## Computed surface energy and mean nearest-neighbour distance of films that contain antimony

We report the surface energy and mean nearest-neighbour distance of 18 films that contain antimony. All values were computed with MACE-MPA-0 in MACE.

```
crystal            crystal structure    film  surface energy (J/m²)  mean nearest-neighbour distance (Å)
La2SbTe3(100)                 P4/nmm   6.6 Å                   0.73                               3.1707
SrZn2Sb2(11-20)                P-3m1   9.0 Å                   0.47                               2.8220
SrCu2Sb2(100)                 P4/nmm   4.6 Å                   0.52                               2.7055
Y2Ni2BiSb(11-20)                 R3m   8.9 Å                   1.09                               2.7019
LiPd2Sb(110)                 Heusler   9.0 Å                   0.67                               2.6730
Al2GaSb3(010)                   Imm2   6.5 Å                   0.50                               2.6569
Ga5Sb4As(100)                   Imm2   6.5 Å                   0.43                               2.5696
AlInSbAs(11-20)                 P3m1   8.6 Å                   0.44                               2.5615
Ni3Sb(100)                      Pmmn   8.6 Å                   1.25                               2.5581
FeSb2(010)                      Pnnm   6.4 Å                   0.85                               2.5451
NiCuSb2(11-20)                 P-3m1   8.1 Å                   0.70                               2.5420
MnNiSb(110)             half-Heusler  10.4 Å                   1.09                               2.5208
Al2GaSb2As(100)                 Imm2   4.2 Å                   0.45                               2.5158
AlGa2SbAs2(11-20)               P3m1   8.2 Å                   0.49                               2.4950
Al3SbAs2(100)                   Imm2   4.1 Å                   0.53                               2.4703
Ga5SbAs2P2(11-20)                R3m   8.1 Å                   0.51                               2.4181
NiSbS(001)                     P2_13   8.8 Å                   0.52                               2.3853
FeSbAs(100)                   Pmn2_1   4.5 Å                   1.04                               2.3745
```

The surface energy and the mean nearest-neighbour distance show no clear relation in this table.